**Table of elastic constant C33, elastic constant C13 and Poisson's ratio for crystals of space group P4/mmm**

Calculated elastic constant C33, elastic constant C13 and Poisson's ratio of 14 crystals of space group P4/mmm (PET-OMat-S, UPET). Unlike the other columns, the mean atomic mass is taken from the formula.

| crystal | C33 (GPa) | C13 (GPa) | Poisson's ratio | mean atomic mass (u) |
|---|---|---|---|---|
| Nb4Co4NiRu | 252 | 158 | 0.375 | 76.71 |
| TiTa2Co9 | 300 | 174 | 0.282 | 78.35 |
| ZnAl3Pd12 | 174 | 146 | 0.389 | 88.96 |
| Al6CoPtRh4 | 218 | 165 | 0.326 | 68.96 |
| TaMoN2 | 615 | 184 | 0.382 | 76.23 |
| Fe4CoPt5 | 272 | 124 | 0.207 | 125.77 |
| Mn2Co5Pt | 226 | 102 | 0.198 | 74.95 |
| Ta2WMo3 | 391 | 162 | 0.338 | 138.93 |
| AlFeNi2 | 207 | 147 | 0.303 | 50.05 |
| LiPd2Bi | 128 | 76 | 0.409 | 107.19 |
| FePt | 331 | 182 | 0.258 | 125.46 |
| MnGa2 | 294 | 46 | 0.220 | 64.79 |
| TiTaIr2 | 363 | 184 | 0.328 | 153.31 |
| Ba2TaFeO6 | 194 | 87 | 0.235 | 60.74 |

Elastic constant C33 and elastic constant C13 tend to rise together. The trend does not hold for MnGa2 and ZnAl3Pd12. MnGa2 has the higher elastic constant C33, 294 GPa against 174 GPa, but its elastic constant C13 is lower, 46 GPa against 146 GPa. Another exception: Fe4CoPt5 exceeds Al6CoPtRh4 in elastic constant C33 (272 GPa against 218 GPa), while its elastic constant C13 of 124 GPa is lower than the 165 GPa of Al6CoPtRh4.